**Electron affinity and mean nearest-neighbour distance of single layers that contain selenium**

Below are electron affinity and mean nearest-neighbour distance for 7 single layers that contain selenium. All numbers come from r2SCAN calculations run in the unnamed code.

| crystal | electron affinity (eV) | mean nearest-neighbour distance (Å) |
|---|---|---|
| AlInSe2 | 3.64 | 2.55 |
| ScInSe3 | 6.04 | 2.66 |
| ZrSnSe4 | 6.23 | 2.69 |
| Hf2TeSeS2 | 4.80 | 2.62 |
| HfSe3 | 4.78 | 2.53 |
| ZrTiSnSe6 | 5.49 | 2.61 |
| Zr2TiSe6 | 5.29 | 2.61 |

In general, electron affinity and mean nearest-neighbour distance go up together here, with a few departures. ZrTiSnSe6 and Hf2TeSeS2 go against this: ZrTiSnSe6 has the larger electron affinity (5.49 eV against 4.80 eV), yet its mean nearest-neighbour distance is smaller, 2.61 Å against 2.62 Å.